### Mean nearest-neighbour distance and surface energy for a set of films that contain calcium

For each of 11 films that contain calcium, the table lists the mean nearest-neighbour distance and surface energy. These are computed values, obtained with PBE as implemented in SIESTA.

| crystal | crystal structure | film | mean nearest-neighbour distance (Å) | surface energy (J/m²) |
|---|---|---|---|---|
| CaMg2Bi2(11-20) | P-3m1 | 4.7 Å | 2.990 | 0.5 |
| CaAlSi(11-20) | P-6m2 | 12.6 Å | 2.706 | 1.0 |
| SrCaPBr(110) | P4/mmm | 6.1 Å | 2.973 | 0.3 |
| Ca2N(11-20) | R-3m | 5.3 Å | 2.253 | 1.1 |
| Ca3Au(010) | Pnma | 9.7 Å | 3.049 | 0.7 |
| CaSc2CO2(100) | I4/mmm | 3.9 Å | 2.103 | 0.9 |
| CaS(001) | rock salt | 8.5 Å | 2.826 | 0.5 |
| CaSi(001) | Cmcm | 7.7 Å | 2.761 | 0.9 |
| CsRb4Ca2As3(100) | I4/mmm | 8.2 Å | 3.296 | 0.4 |
| Ca2P(11-20) | R-3m | 10.4 Å | 2.766 | 0.7 |
| CaF2(111) | fluorite | 6.2 Å | 2.365 | 0.5 |

If one sorts the crystals by surface energy, the mean nearest-neighbour distance mostly moves the other way: a higher surface energy tends to come with a smaller mean nearest-neighbour distance. Compare Ca3Au(010) with CaS(001). The surface energy of Ca3Au(010) is higher (0.7 J/m² against 0.5 J/m²), while its mean nearest-neighbour distance is larger (3.049 Å against 2.826 Å), contrary to the tendency. The largest mean nearest-neighbour distance in the table belongs to CsRb4Ca2As3(100), at 3.296 Å. The smallest belongs to CaSc2CO2(100), at 2.103 Å.